The table below lists the formation energy and minimum direct gap of 7 crystals that contain tellurium, calculated with rev-vdW-DF2 in Quantum ESPRESSO 7.5.

| crystal | formation energy (eV/atom) | minimum direct gap (eV) |
|---|---|---|
| GaAsP2Te6 (P2_1) | 0.10 | 0.3 |
| Ge5Sn3TeSe7 (Pm) | -0.30 | 0.6 |
| W4Te7Se (Pm) | -0.08 | 0.8 |
| W3MoTe4Se4 (Pm) | -0.31 | 0.9 |
| AlGeTe3 (P-31m) | -0.23 | 1.0 |
| W3MoTe4Se4 (Cm) | -0.31 | 1.0 |
| WTeS (P6_3mc) | -0.43 | 1.5 |

Where the minimum direct gap is larger, the formation energy is usually lower. Not every pair follows this. For AlGeTe3 and W3MoTe4Se4 (Pm) the minimum direct gap is 1.0 eV and 0.9 eV, and the formation energy is -0.23 eV/atom and -0.31 eV/atom, so AlGeTe3 has the larger minimum direct gap but the higher formation energy.